This table lists 10 crystals of three elements. For each one it gives the band gap and elastic constant C11. All values were calculated with PBE in the unnamed plane-wave code.

```
crystal          structure  band gap (eV)  C11 (GPa)
TaW3Si8             I4/mmm            0.0        449
YSc4N5                R-3m            0.0        380
AlRuO3    cubic perovskite            0.0        293
HfPtSi        half-Heusler            1.3        224
HfSO                 P2_13            2.9        215
ZrNiF6               Fm-3m            1.7        192
In2CdO4             spinel            0.9        165
ZnHgO2                P3m1            0.0        111
CdHg2Te3              P3m1            0.0         56
Cs2MoCl6             Fm-3m            0.0         11
```

For the elastic constant C11, the two ends are TaW3Si8 at 449 GPa and Cs2MoCl6 at 11 GPa. Compare the band gap with the elastic constant C11. There's no clear pattern in this table.